Table: effective electron mass, effective hole mass and band gap of crystals that contain nitrogen

Entries: 8 crystals that contain nitrogen. Columns: effective electron mass, effective hole mass and band gap, as calculated with TPSS in VASP. These calculations use structures previously relaxed with PBEsol. The mean atomic mass is not a calculated result. It follows from the formula.

| crystal | electron mass (mₑ) | hole mass (mₑ) | mean atomic mass (u) | band gap (eV) |
|---|---|---|---|---|
| MgZnSi2N4 (Pc) | 0.33 | 1.14 | 25 | 3.5 |
| Si2SnN4 (P2_1/m) | 0.39 | 1.29 | 33 | 2.3 |
| Mg2SiSnN4 (I-4) | 0.25 | 1.07 | 31 | 2.1 |
| YAl2GaN4 (P-42m) | 0.23 | 1.52 | 34 | 1.8 |
| Y3Ga2InN6 (Cm) | 0.20 | 0.69 | 50 | 1.6 |
| AlGa3In2N6 (P31m) | 0.13 | 0.36 | 46 | 1.2 |
| Y3AlIn2N6 (P31m) | 0.16 | 2.01 | 51 | 0.7 |
| Y2ScGaN4 (R-3m) | 0.30 | 0.55 | 44 | 0.6 |

- In most cases a higher mean atomic mass comes with a smaller effective electron mass.
- Not every pair follows this. For Si2SnN4 the mean atomic mass is 33 u, for MgZnSi2N4 it is 25 u, yet the effective electron mass of Si2SnN4, at 0.39 mₑ, is larger than the 0.33 mₑ of MgZnSi2N4.
- The effective electron mass is largest for Si2SnN4 and smallest for AlGa3In2N6, at 0.39 mₑ and 0.13 mₑ.
- Crystals that contain indium, 3 in all, show a mean effective electron mass of 0.16 mₑ. For the others the mean is 0.30 mₑ.